I calculated the band gap, volume per atom, formation energy and density of 11 crystals of space group P6_3mc that contain tin with r2SCAN, running VASP 6.6.1, and set out the values in the table below.

```
crystal,band gap (eV),volume per atom (Å³),formation energy (eV/atom),density (g/cm³)
YAuSn,0.0,23.544,-0.93,9.512
SrSnSe3,0.0,29.802,-0.96,4.939
NaSnP,0.9,25.550,-0.39,3.741
Ge3Sn,0.0,25.827,0.06,5.410
KSnSb,0.5,36.859,-0.43,4.198
KSnAs,0.7,31.672,-0.50,4.067
GeSnO4,2.8,24.552,-1.50,2.878
LaAuSn,0.0,26.340,-0.97,9.553
KSnP,1.2,29.583,-0.45,3.532
HfCuSn,0.0,18.308,-0.29,10.906
Si2SnC3,1.4,12.165,0.16,4.798
```

There is a tendency, though not a strict one, for the density to decrease as the band gap increases. I note an exception in Si2SnC3 and NaSnP. Although Si2SnC3 has a larger band gap (1.4 eV) than NaSnP (0.9 eV), its density of 4.798 g/cm³ is higher than the 3.741 g/cm³ found for NaSnP. A steady fall of the band gap appears in the series KSnP 1.2 eV, KSnAs 0.7 eV, KSnSb 0.5 eV, in which only one element changes, moving down a group.